Crystals of space group P-4m2 that contain silicon: volume per atom and density

Here are the volume per atom and density of 8 crystals of space group P-4m2 that contain silicon, as obtained from LDA calculations with the unnamed plane-wave code. The calculations do not produce the mean atomic mass. It is taken from the formula.

```
crystal      volume per atom (Å³)  mean atomic mass (u)  density (g/cm³)
Si3Ge                        20.2                 39.22              3.2
La2Ti3AuSi4                  18.7                 73.07              6.5
Ti2Pt2SiGe                   16.6                 97.77              9.8
La2Fe3AuSi4                  16.1                 75.47              7.8
La2Co3AuSi4                  16.0                 76.39              7.9
Si3C                         14.3                 24.07              2.8
Ni2PtSi3                     13.2                 66.12              8.3
Ni2RuSi3                     12.9                 50.45              6.5
```

Si3Ge has the largest volume per atom in the table at 20.2 Å³, and Ni2RuSi3 the smallest volume per atom at 12.9 Å³. For this set, knowing the volume per atom tells you little about the mean atomic mass.

Not all of these crystals are necessarily possible to make, and calculations like these cannot decide that. Some exist only on paper.